We calculated maximum gap near the Fermi level and maximum atomic spin moment for 15 point defects in crystals that contain oxygen. The method was PBE+D3(BJ), and the program was VASP. The geometries used here were relaxed with r2SCAN first.

```
crystal     crystal structure                                      defect  max. gap near the Fermi level (eV)  max. spin moment of an atom (μB)
BPO4                      I-4                 P vacancy, cell of 47 atoms                               5.115                             0.944
Li2PNO2                Cmc2_1                                       25% C                               4.157                             0.362
AlGaO3                    R32                Al vacancy, cell of 39 atoms                               3.843                             0.429
Li2GeO3                Cmc2_1                  Al-doped, cell of 36 atoms                               3.615                             0.338
Al3InO6                    R3  Al vacancy (site 2 of 3), cell of 39 atoms                               3.207                             0.423
Mg2ZnO3                  P2/m                  Li-doped, cell of 48 atoms                               3.029                             0.065
MgSnO3                    R-3                  Li-doped, cell of 40 atoms                               2.896                             0.110
Mg4ZnCdO6                  Pm  Mg vacancy (site 2 of 4), cell of 23 atoms                               2.322                             0.310
Na3ClO                  Pm-3m                  Te-doped, cell of 40 atoms                               2.054                             0.160
Ga2O3                    C2/m  Ga vacancy (4-fold site), cell of 29 atoms                               1.966                             0.657
NaNO2                    Imm2                 O vacancy, cell of 31 atoms                               1.662                             0.854
CsIO3                     R3m                   P-doped, cell of 45 atoms                               1.454                             0.357
SnO2                 I4_1/amd                   N-doped, cell of 30 atoms                               1.285                             0.584
AlInO3               P6_3/mmc                   P-doped, cell of 30 atoms                               1.265                             0.268
MgZn3Cd2O6                 Cm  Cd vacancy (site 1 of 2), cell of 35 atoms                               0.712                             0.296
```

Between the maximum atomic spin moment and the maximum gap near the Fermi level, this table shows no clear connection.